**Crystals of space group Pm-3m that contain carbon, bulk modulus, lattice parameter a and transverse speed of sound**

The table lists the bulk modulus, lattice parameter a and transverse speed of sound of 12 crystals of space group Pm-3m that contain carbon, calculated with SevenNet-0 in SevenNet.

```
crystal  bulk modulus (GPa)  a (Å)  transverse speed of sound (km/s)
Co3PbC               154.34  3.903                               1.8
Hf3AlC               130.07  4.487                               2.1
Gd3ZnC                75.51  4.932                               2.1
Hf4CN3               257.88  4.564                               2.9
ZnCo3C               205.54  3.739                               3.1
Ta3VC4               335.71  4.426                               3.2
Hf4C3N               257.46  4.621                               3.3
AlCo3C               226.17  3.722                               3.4
Hf3VC4               260.81  4.551                               3.6
TaNb3C4              303.20  4.499                               3.8
Ti3TaC4              271.22  4.376                               4.4
Ti3VC4               315.51  4.293                               5.4
```

The bulk modulus and the transverse speed of sound tend to rise together. Ta3VC4 and Hf3VC4 run against this tendency. Ta3VC4 has the higher bulk modulus, 335.71 GPa against 260.81 GPa, but its transverse speed of sound, 3.2 km/s, is lower than the 3.6 km/s of Hf3VC4.